For a first look at crystals of space group P-1, the table shows the effective hole mass, formation energy and mean nearest-neighbour distance of 13 of them, as calculated with PBEsol in VASP.

| crystal | hole mass (mₑ) | formation energy (eV/atom) | mean nearest-neighbour distance (Å) |
|---|---|---|---|
| Li4Sc2BiSbS8 | 0.48 | -1.2713 | 2.6158 |
| K2SnSe3 | 0.78 | -0.8602 | 2.7913 |
| Zr7P4O8 | 0.97 | -2.4030 | 2.1933 |
| LiV4BiO12 | 1.00 | -2.2504 | 1.7812 |
| Ti2GeSnO8 | 1.86 | -2.4145 | 1.9292 |
| YNbO4 | 1.87 | -3.2605 | 1.9812 |
| ZnH2SO5 | 1.95 | -1.4198 | 1.3876 |
| Hf2SiSnO8 | 1.99 | -2.8639 | 1.9069 |
| Ca2MgP2H4O10 | 2.89 | -2.3750 | 1.4852 |
| Ca2MgAs2H4O10 | 3.17 | -1.9522 | 1.5579 |
| ZnCuH4S2O10 | 3.82 | -1.2921 | 1.3800 |
| Rb4GeO4 | 4.11 | -1.6789 | 2.2042 |
| Rb4SiO4 | 4.29 | -2.0378 | 2.1313 |

Knowing the formation energy of a crystal here does not tell you much about its mean nearest-neighbour distance. The highest formation energy belongs to K2SnSe3 (-0.8602 eV/atom), and the lowest to YNbO4 (-3.2605 eV/atom).